**Crystals that contain oxygen: effective electron mass and band gap**

The table below gives calculated effective electron mass and band gap for 10 crystals that contain oxygen, obtained with LDA as implemented in GPAW 26.7.0.

```
crystal        structure  electron mass (mₑ)  band gap (eV)
Ca2TaAlO6           I4/m                 1.2          4.016
ZrHf2Si2SnO12         C2                 0.9          3.765
Sr3MgPtO6           R-3c                 2.8          2.742
Li2TeO3               Cc                 1.0          2.667
La2SnPbO6             R3                 1.7          2.537
Hf3TiO8            P-4m2                 1.2          2.331
TiO2            I4_1/amd                 0.5          2.079
Mg2PtO4             Imma                 0.7          1.036
TaCuO3              R-3c                 0.6          0.772
TaNbCu2O6            R-3                 0.5          0.544
```

On the whole, effective electron mass and band gap rise together: where the effective electron mass is larger, the band gap tends to be larger as well. The trend does not hold for La2SnPbO6 and ZrHf2Si2SnO12. Although La2SnPbO6 has the larger effective electron mass of the two (1.7 mₑ versus 0.9 mₑ), its band gap of 2.537 eV is smaller than that of ZrHf2Si2SnO12 (3.765 eV).

Sr3MgPtO6 and Ca2TaAlO6 also run against the trend. At 2.8 mₑ, the effective electron mass of Sr3MgPtO6 is larger than that of Ca2TaAlO6, which is 1.2 mₑ. Even so, Sr3MgPtO6 has the smaller band gap: 2.742 eV, compared with 4.016 eV for Ca2TaAlO6. Ca2TaAlO6 has the largest band gap of all entries, at 4.016 eV. At the other end is TaNbCu2O6, with 0.544 eV.